We calculated the distance to the site's neighbours, change in volume per atom and substitution energy of 11 zinc-doped crystals with r2SCAN+rVV10 in the unnamed code. The table gives the values.

```
crystal     crystal structure                      defect  mean distance to neighbours (Å)  change in volume (%)  substitution energy (eV)
Li5Al4                   C2/m  Zn-doped, cell of 72 atoms                            2.892                  −0.4                     −0.07
GaInBiAs                  R3m  Zn-doped, cell of 28 atoms                            2.549                  −1.9                      0.31
GaCuHg2Se4                I-4  Zn-doped, cell of 40 atoms                            2.435                  −0.3                      0.40
Ga3InAs4                 Amm2  Zn-doped, cell of 32 atoms                            2.414                  −1.8                      0.43
Ga2In6As7P                 Pm  Zn-doped, cell of 32 atoms                            2.455                  −0.3                      0.78
Al3Cu2                  P-3m1  Zn-doped, cell of 30 atoms                            2.654                   1.0                      1.14
Al5GaAs3P3               P3m1  Zn-doped, cell of 48 atoms                            2.412                  −0.1                      1.43
BaBBiS4                   P-1  Zn-doped, cell of 42 atoms                            2.193                   0.4                      1.83
YGa2N3                   P3m1  Zn-doped, cell of 24 atoms                            2.065                   0.5                      2.40
SiN2                     Pa-3  Zn-doped, cell of 48 atoms                            2.002                   1.4                      5.63
SrTiO3       cubic perovskite  Zn-doped, cell of 40 atoms                            2.002                   0.4                      9.21
```

The distance to the site's neighbours and the substitution energy mostly ran in opposite directions: crystals with a larger distance to the site's neighbours generally showed a lower substitution energy. The tendency did not hold for Zn-doped Al3Cu2 and Zn-doped GaCuHg2Se4. Although the distance to the site's neighbours of Zn-doped Al3Cu2 was larger (2.654 Å, compared with 2.435 Å), its substitution energy came out higher (1.14 eV, compared with 0.40 eV). Among the crystals in the table, 3 contain aluminium. Their mean distance to the site's neighbours came to 2.653 Å, while the remaining crystals averaged 2.264 Å. All defects were treated as neutral. Their energies were taken relative to the pure elements, with which the atoms were exchanged.